## Calculated band gap and elastic constant C44 for crystals with the cubic perovskite structure

This table covers 18 crystals with the cubic perovskite structure. The columns give band gap and elastic constant C44, calculated with PBE using Quantum ESPRESSO 7.5.

| crystal | band gap (eV) | C44 (GPa) |
|---|---|---|
| PbZrO3 | 2.3 | 64.43 |
| BaTaO3 | 0.0 | 76.63 |
| TlPbI3 | 1.4 | 1.90 |
| MgSnO3 | 0.9 | 52.68 |
| CsHgF3 | 0.6 | 12.89 |
| HfPbO3 | 2.4 | 71.12 |
| CsPbI3 | 1.5 | 3.46 |
| NaMnF3 | 0.2 | 14.77 |
| GaBiO3 | 1.3 | 94.05 |
| CaTaO3 | 0.0 | 25.84 |
| CsPbBr3 | 1.8 | 4.24 |
| SrZrO3 | 3.3 | 73.77 |
| CsPbF3 | 3.0 | 10.62 |
| CsPbCl3 | 2.2 | 5.10 |
| YAlO3 | 2.9 | 144.81 |
| BaMoO3 | 0.0 | 86.56 |
| SrPbO3 | 0.0 | 44.94 |
| CsHgCl3 | 0.0 | 9.14 |

Between the elastic constant C44 and the band gap, this table shows no clear connection.